**Density of states near the Fermi level, band gap, Young's modulus and lattice parameter c for a set of crystals with the wurtzite structure**

Listed here are the density of states near the Fermi level, band gap, Young's modulus and lattice parameter c of 6 crystals with the wurtzite structure. All values were obtained from PBEsol calculations run in VASP 6.6.1.

| crystal | DOS within 0.2 eV of the Fermi level (states/eV per atom) | band gap (eV) | Young's modulus (GPa) | c (Å) |
|---|---|---|---|---|
| PtSi | 0.32 | 0.000 | 16.63 | 6.9210 |
| RhTe | 0.63 | 0.000 | 32.87 | 8.1630 |
| NbN | 0.29 | 0.000 | 139.90 | 5.9698 |
| VN | 0.46 | 0.000 | 168.80 | 5.4463 |
| WC | 0.23 | 0.000 | 174.84 | 5.9845 |
| TaN | 0.22 | 0.000 | 194.26 | 6.0611 |

A higher Young's modulus mostly goes together with a lower density of states near the Fermi level in this table. Exceptions exist, such as RhTe compared with PtSi. The Young's modulus of RhTe (32.87 GPa) is higher than that of PtSi (16.63 GPa), but its density of states near the Fermi level (0.63 states/eV per atom) is higher than 0.32 states/eV per atom. The highest Young's modulus in the table is found for TaN (194.26 GPa), and the lowest Young's modulus for PtSi (16.63 GPa).